## Calculated surface energy and electron affinity for films with (11-20) faces

Below are the surface energy and electron affinity of 9 films with (11-20) faces. Every value was computed with PBEsol+D3 using SIESTA.

| crystal | crystal structure | film | surface energy (J/m²) | electron affinity (eV) |
|---|---|---|---|---|
| InN(11-20) | wurtzite | 9.0 Å | 1.644 | 4.884 |
| CdO(11-20) | wurtzite | 3.6 Å | 1.095 | 4.820 |
| MgGeN2(11-20) | P3m1 | 11.2 Å | 1.492 | 3.950 |
| CdS(11-20) | wurtzite | 6.2 Å | 0.660 | 3.733 |
| GaInSb2(11-20) | P3m1 | 4.5 Å | 0.527 | 3.675 |
| CdTe(11-20) | wurtzite | 9.2 Å | 0.386 | 3.470 |
| MgZnSe2(11-20) | R3m | 4.1 Å | 0.606 | 3.130 |
| Zn3Te2Se(11-20) | P3m1 | 4.3 Å | 0.459 | 2.867 |
| LaAuO2(11-20) | R-3m | 3.9 Å | 1.012 | 1.371 |

Of all the entries, InN(11-20) comes out with the highest surface energy (1.644 J/m²) and CdTe(11-20) with the lowest surface energy (0.386 J/m²). On the whole, crystals with a higher surface energy also have a larger electron affinity, though the trend is not strict. One exception is LaAuO2(11-20) against GaInSb2(11-20): LaAuO2(11-20) has the higher surface energy (1.012 J/m² against 0.527 J/m²), yet its electron affinity is smaller, at 1.371 eV compared with 3.675 eV.